### Crystals of space group P2: bulk modulus, maximum zone-centre phonon frequency without LO shift and volume per atom

The table below gives the bulk modulus, maximum zone-centre phonon frequency without LO shift and volume per atom of 18 crystals of space group P2, calculated with MACE-MPA-0 in MACE.

```
crystal     bulk modulus (GPa)  max. phonon at Γ, no LO shift (cm⁻¹)  volume per atom (Å³)
SiSnS4                   21.68                                 453.2                 25.93
Zn2TeSe                  58.29                                 201.4                 24.00
Ba2ZnHgO4                63.85                                 570.7                 19.30
Hf3SnS8                  69.34                                 359.5                 21.98
Li6BiSbO8                83.91                                 643.7                 10.30
Cu2AgPt                 143.13                                 212.4                 14.48
GaCuW2O8                143.75                                 783.0                 11.41
Hf2TiNbO8               149.19                                 645.5                 13.48
MgTiTa2O8               156.38                                 829.6                 11.38
MgHfTa2O8               158.19                                 819.5                 11.91
Hf2TiTaO8               161.06                                 712.2                 13.39
HfTi2SnO8               165.28                                 752.6                 12.96
HfTa2NiO8               170.61                                 816.6                 11.81
HfSiGePbO8              185.80                                 711.5                 10.91
ZrTaSi4                 191.62                                 366.3                 15.28
HfTiTaSi6               193.75                                 378.8                 14.87
ZrWSi4                  196.85                                 390.3                 14.85
TiTaVSi6                197.26                                 408.6                 13.78
```

Of the crystals listed, SiSnS4 has the largest volume per atom (25.93 Å³) and Li6BiSbO8 the smallest volume per atom (10.30 Å³). On the whole, a higher maximum zone-centre phonon frequency without LO shift goes with a smaller volume per atom. One departure from the tendency involves SiSnS4 and Cu2AgPt. Although SiSnS4 has the higher maximum zone-centre phonon frequency without LO shift of the two, at 453.2 cm⁻¹ against 212.4 cm⁻¹, its volume per atom of 25.93 Å³ is larger than the 14.48 Å³ of Cu2AgPt. With maximum zone-centre phonon frequencies without LO shift of 359.5 cm⁻¹ and 366.3 cm⁻¹, Hf3SnS8 and ZrTaSi4 are hardly distinguishable by maximum zone-centre phonon frequency without LO shift, yet the volume per atom is 21.98 Å³ for the one and 15.28 Å³ for the other.